### Maximum gap near the Fermi level and outward shift of the neighbours for a set of point defects in crystals that contain zinc

We calculated the maximum gap near the Fermi level and outward shift of the neighbours of 10 point defects in crystals that contain zinc with PBEsol, using VASP. The results are collected in the table.

```
crystal      crystal structure                                                       defect  max. gap near the Fermi level (eV)  mean outward shift of neighbours (Å)
Zn4CdTe4Se                 R3m            Cd-on-Te antisite (site 4 of 4), cell of 30 atoms                                0.20                                 0.045
ZnHgS2                     R3m                          Hg-on-Zn antisite, cell of 28 atoms                                0.27                                 0.181
ZnHgTeSe                  P3m1                                 Se vacancy, cell of 35 atoms                                0.35                                −0.371
Zn3Cd2Te4Se                R3m  Zn-on-Cd antisite (next to 3 Se and 1 Te), cell of 30 atoms                                0.43                                −0.147
MgZn4CdO6                 P3m1                    O vacancy (site 3 of 6), cell of 35 atoms                                0.60                                −0.208
Mg2Zn4Te3S3               P3m1             S-on-Te antisite (site 2 of 3), cell of 36 atoms                                0.73                                −0.236
ZnCd3Te4                 P-43m                          Cd-on-Zn antisite, cell of 32 atoms                                0.76                                 0.150
Zn2BeHgTe4                  Pm                                 Be vacancy, cell of 31 atoms                                0.88                                −0.021
Zn2SeS                     R3m                   Se vacancy (site 2 of 2), cell of 31 atoms                                1.22                                −0.283
ZnCdSn2O6                   R3                          Cd-on-Zn antisite, cell of 40 atoms                                1.23                                 0.104
```

We see no clear connection between the outward shift of the neighbours and the maximum gap near the Fermi level of these crystals.